Listed: 10 point defects in crystals that contain palladium, with their defect formation energy, outward shift of the neighbours, maximum shift of a host atom and density of states near the Fermi level from PBEsol calculations in VASP 6.6.1.

| crystal | crystal structure | defect | defect formation energy (eV) | mean outward shift of neighbours (Å) | max. shift of a host atom (Å) | DOS within 0.4 eV of the Fermi level (states/eV per atom) |
|---|---|---|---|---|---|---|
| Cu3Pd | P4/mmm | Pd-on-Cu antisite (site 2 of 2), −2% biaxial strain in the (001) plane, cell of 32 atoms | 0.2 | 0.0 | 0.063 | 0.374 |
| LaZnPd2 | P6_3/mmc | La vacancy, cell of 31 atoms | 4.0 | -0.1 | 0.394 | 0.458 |
| PdTe2 | CdI2 type | Te-on-Pd antisite, cell of 27 atoms | 2.3 | 0.2 | 0.230 | 0.452 |
| Pd6Si2Ge | P-62m | Pd vacancy (11-fold site), cell of 26 atoms | 1.6 | 0.0 | 0.136 | 0.224 |
| ZnAl4Pd | R-3m | Pd-on-Zn antisite, cell of 24 atoms | -2.0 | 0.0 | 0.036 | 0.320 |
| PdPtTe4 | P2/m | Te vacancy (next to 2 Pd and 1 Pt), cell of 23 atoms | 1.7 | 0.1 | 0.132 | 0.456 |
| PdPtSi | I-4m2 | Pt-on-Si antisite, +3% biaxial strain in the (001) plane, cell of 24 atoms | 3.2 | 0.1 | 0.140 | 0.427 |
| Pd2Si | P-62m | Pd-on-Si antisite (site 2 of 2), cell of 27 atoms | 5.4 | 0.1 | 0.279 | 0.406 |
| Ni3PdRu4Si4 | Pm | Ru vacancy (site 1 of 4), cell of 23 atoms | 1.2 | 0.0 | 0.236 | 0.701 |
| PdBi | NiAs type | Pd-on-Bi antisite, cell of 32 atoms | 0.8 | -0.1 | 0.089 | 0.519 |

The La vacancy in LaZnPd2 has the largest maximum shift of a host atom in the table, 0.394 Å, and the Pd-on-Zn antisite in ZnAl4Pd the smallest, 0.036 Å. In most cases, the crystal with the higher defect formation energy also has the larger maximum shift of a host atom. Counterexample: the Te vacancy in PdPtTe4 and the Ru vacancy in Ni3PdRu4Si4. Defect formation energy: 1.7 eV and 1.2 eV. Maximum shift of a host atom: 0.132 Å and 0.236 Å. So the Te vacancy in PdPtTe4 has the higher defect formation energy and yet the smaller maximum shift of a host atom.

The energies below are for neutral defects, with the pure elements as the source and sink of exchanged atoms.